**Crystals that contain gallium and their density and volume per atom**

Calculations with MS-B86bl in VASP provide the density and volume per atom of 12 crystals that contain gallium, which are given in the table below. Unlike the other columns, the mean atomic mass is not calculated but taken from the formula.

| crystal | density (g/cm³) | mean atomic mass (u) | volume per atom (Å³) |
|---|---|---|---|
| GaInSb2 (P3m1) | 5.463 | 107.02 | 32.53 |
| Ga2InSb2As (I-4m2) | 5.430 | 95.45 | 29.19 |
| GaInAs2 (P4/mmm) | 6.544 | 83.60 | 21.21 |
| GaAs (zinc blende) | 5.110 | 72.32 | 23.50 |
| GaAs (rock salt) | 6.415 | 72.32 | 18.72 |
| Ga4As3N (P-43m) | 5.420 | 64.71 | 19.82 |
| Ga2AsN (P-4m2) | 5.685 | 57.09 | 16.68 |
| GaP (zinc blende) | 4.076 | 50.35 | 20.51 |
| Ga4AsN3 (P-43m) | 5.832 | 49.48 | 14.09 |
| GaCuS2 (I-42d) | 4.326 | 49.35 | 18.94 |
| GaN (zinc blende) | 6.018 | 41.87 | 11.55 |
| GaAlN2 (Pmn2_1) | 4.700 | 31.18 | 11.02 |

GaInSb2 shows the largest volume per atom in the table (32.53 Å³), while the smallest belongs to GaAlN2 (11.02 Å³). In general, a larger volume per atom goes together with a higher mean atomic mass. Not every pair follows this pattern. For GaP the volume per atom is 20.51 Å³ and for GaAs (rock salt) it is 18.72 Å³, so GaP has the larger volume per atom, yet the mean atomic mass of GaP, 50.35 u, is lower than the 72.32 u of GaAs (rock salt). Another case that does not follow the tendency concerns GaCuS2 and Ga2AsN. GaCuS2 has the larger volume per atom of the two (18.94 Å³ compared with 16.68 Å³), whereas its mean atomic mass is lower, at 49.35 u compared with 57.09 u for Ga2AsN. Along GaN 11.55 Å³, GaP 20.51 Å³, GaAs (zinc blende) 23.50 Å³, where one element descends its group, the volume per atom rises steadily. Of the crystals in the table, 3 contain indium. Their mean volume per atom is 27.64 Å³, and that of the others 17.20 Å³.